**Comparing crystals of two elements by densities of states near the Fermi level**

Using LDA in FLEUR MaX-R8.1, we calculated the densities of states near the Fermi level of 14 crystals of two elements, and the results are collected in the table below. The structures used here come from an earlier relaxation with PBEsol, a different method from the one used for the values. The mean atomic mass in the table is not a calculated result, but follows directly from each formula.

| crystal | mean atomic mass (u) | DOS within 0.2 eV of the Fermi level (states/eV per atom) |
|---|---|---|
| Al4As3 (R-3m) | 48 | 0.29 |
| AlCu3 (Pmmn) | 54 | 0.32 |
| AgSi2 (I4/mcm) | 55 | 0.42 |
| ZrTi5 (P-6m2) | 55 | 1.05 |
| TiCu (P4/nmm) | 56 | 0.60 |
| MnZn3 (Cu3Au type) | 63 | 0.55 |
| LuAl3 (P6_3/mmc) | 64 | 0.42 |
| GaMo3 (Pm-3n) | 89 | 0.45 |
| VTe2 (CdI2 type) | 102 | 0.88 |
| ZrTe2 (CdI2 type) | 115 | 0.35 |
| Hf2N (Pnnm) | 124 | 0.45 |
| LuIn3 (Cu3Au type) | 130 | 0.42 |
| Pt2Si (P-62m) | 139 | 0.20 |
| AuBi4 (Ccce) | 207 | 0.39 |

As far as this table goes, the mean atomic mass and the density of states near the Fermi level seem to be unrelated.